Outward shift of the neighbours and maximum shift of a host atom calculated for point defects in crystals that contain oxygen

Calculated values of outward shift of the neighbours and maximum shift of a host atom are given below for 15 point defects in crystals that contain oxygen. All were obtained with rigid-ion Morse using LAMMPS.

| crystal | crystal structure | defect | mean outward shift of neighbours (Å) | max. shift of a host atom (Å) |
|---|---|---|---|---|
| Mg3Zn2O5 | R-3m | Mg-on-Zn antisite, cell of 40 atoms | 0.013 | 0.01 |
| MgZn2O3 | P-3m1 | Mg-on-Zn antisite, +3% biaxial strain in the (0001) plane, cell of 24 atoms | 0.013 | 0.01 |
| Mg3ZnO4 | Pm-3m | Zn-on-Mg antisite, cell of 32 atoms | -0.015 | 0.01 |
| MgZnO2 | R-3m | Mg-on-Zn antisite, +2.4% biaxial strain in the (0001) plane, cell of 28 atoms | 0.015 | 0.02 |
| Mg2ZnO3 | P2/m | Zn-on-Mg antisite (site 3 of 3), cell of 48 atoms | -0.016 | 0.02 |
| MgZn3O4 | I-42m | Mg-on-Zn antisite (site 1 of 2), +2.4% biaxial strain in the (001) plane, cell of 32 atoms | 0.023 | 0.02 |
| MgZn5O6 | P3m1 | Mg-on-Zn antisite (site 1 of 5), cell of 36 atoms | 0.023 | 0.03 |
| Mg2Zn3O5 | Imm2 | Mg-on-Zn antisite (site 2 of 2), cell of 30 atoms | 0.024 | 0.03 |
| SiGe3O8 | P2/m | Si-on-Ge antisite (site 1 of 2), cell of 48 atoms | -0.041 | 0.05 |
| Si3GeO8 | P2/m | Si-on-Ge antisite, cell of 48 atoms | -0.042 | 0.05 |
| Mg2TiGeO6 | R3 | Ti-on-Ge antisite, cell of 40 atoms | 0.045 | 0.06 |
| GeSnO4 | Cmmm | Ge-on-Sn antisite, cell of 24 atoms | -0.097 | 0.12 |
| GeSn3O8 | C2/m | Ge-on-Sn antisite (site 1 of 2), cell of 36 atoms | -0.110 | 0.13 |
| SiGeSn2O8 | Immm | Ge-on-Sn antisite, cell of 24 atoms | -0.098 | 0.22 |
| Zr3GeO8 | I-42m | Zr-on-Ge antisite, cell of 48 atoms | 0.271 | 0.28 |

Of all entries, the outward shift of the neighbours is largest for the Zr-on-Ge antisite in Zr3GeO8 (0.271 Å) and smallest for the Ge-on-Sn antisite in GeSn3O8 (-0.110 Å). No systematic connection is found between the maximum shift of a host atom and the outward shift of the neighbours of the crystals listed. The mean outward shift of the neighbours amounts to -0.102 Å among the 3 crystals that contain tin and to 0.026 Å among the rest.